Calculated mean nearest-neighbour distance, shear modulus and bulk modulus for crystals of space group F-43m

With PBEsol in ABINIT 10.8.3, the mean nearest-neighbour distance, shear modulus and bulk modulus were calculated for 8 crystals of space group F-43m. The results are listed in the table. The column of mean atomic mass comes from the formula, not from the calculations.

```
crystal,mean atomic mass (u),mean nearest-neighbour distance (Å),shear modulus (GPa),bulk modulus (GPa)
LiMgAgSn,64,2.88,19.3,58
TaNbW2,160,2.78,84.3,257
TaW2Mo,161,2.75,127.3,284
LiMgRhSn,63,2.75,47.2,97
TaRuW2,162,2.72,122.8,294
Li2ZnAl,27,2.66,40.7,50
SnSiO4,35,1.66,22.2,110
TiSiO4,23,1.65,26.2,116
```

Crystals with a higher bulk modulus mostly have a higher shear modulus as well. This is a tendency, not a strict rule. Against this tendency, the shear modulus of SnSiO4 (22.2 GPa) is lower than that of Li2ZnAl (40.7 GPa), although SnSiO4 has a higher bulk modulus (110 GPa against 50 GPa). At the top of the range in bulk modulus stands TaRuW2, with 294 GPa. At the bottom stands Li2ZnAl, with 50 GPa. If only the 3 crystals that contain tantalum are taken, the mean bulk modulus is 278 GPa. For the others, the mean is 86 GPa.